The table gives calculated band gap and ionisation energy for 7 films with (111) faces that contain germanium. The calculations were done in VASP 6.6.1 at the PBEsol level.

```
crystal,crystal structure,film,band gap (eV),ionisation energy (eV)
Ge4F(111),–,"13 Å, H-capped, F at the surface",0.162,7.0
Mg4Be2Ge3(111),–,"11 Å, Be at the surface",0.318,4.9
Ge(111),diamond,"9.9 Å, H-capped",0.427,4.5
Ge4Br(111),–,"13 Å, H-capped, Br at the surface",0.160,5.4
Mg2Ge(111),antifluorite,3.7 Å,0.645,3.5
Ge4Cl(111),–,"13 Å, H-capped, Cl at the surface",0.187,5.8
Ge4H(111),–,"13 Å, H-capped, H at the surface",0.309,4.4
```

Most of the time, the crystals whose ionisation energy is higher are the ones whose band gap is smaller. This does not hold for Ge4F(111) and Ge4Br(111), though: the ionisation energy of Ge4F(111) is higher (7.0 eV compared with 5.4 eV), yet its band gap is larger than that of Ge4Br(111) (0.162 eV compared with 0.160 eV). Of all the crystals in the table, Mg2Ge(111) has the largest band gap (0.645 eV) and Ge4Br(111) the smallest (0.160 eV).